Computed values for crystals that contain lead: effective electron mass, band gap and density

Listed here are 9 crystals that contain lead with their effective electron mass, band gap and density, all calculated with PBE using VASP.

```
crystal      structure  electron mass (mₑ)  band gap (eV)  density (g/cm³)
LaNbPb2O6         Amm2                0.59           2.73             6.60
TiAl2PbO6        I-42m                1.53           0.95             6.46
K2SnPbBr6       P4/mmm                0.18           1.04             3.53
Pb5Te4S         I4/mmm                0.19           0.49             7.74
Sc2TiPbO6       P4/mmm                1.40           0.30             5.68
BaHf2PbO6         Pmm2                0.95           3.46             9.04
Cd3PbS4            R3m                0.28           1.31             4.93
Pb12TeSeS10       C2/m                0.16           0.41             7.45
CdPb6Te5Se2        R3m                0.64           0.75             5.88
```

The effective electron mass ranges from 0.16 mₑ for Pb12TeSeS10 to 1.53 mₑ for TiAl2PbO6. No clear pattern links the effective electron mass to the band gap in these data.

The band gaps from PBE should be read as typically smaller than the measured values.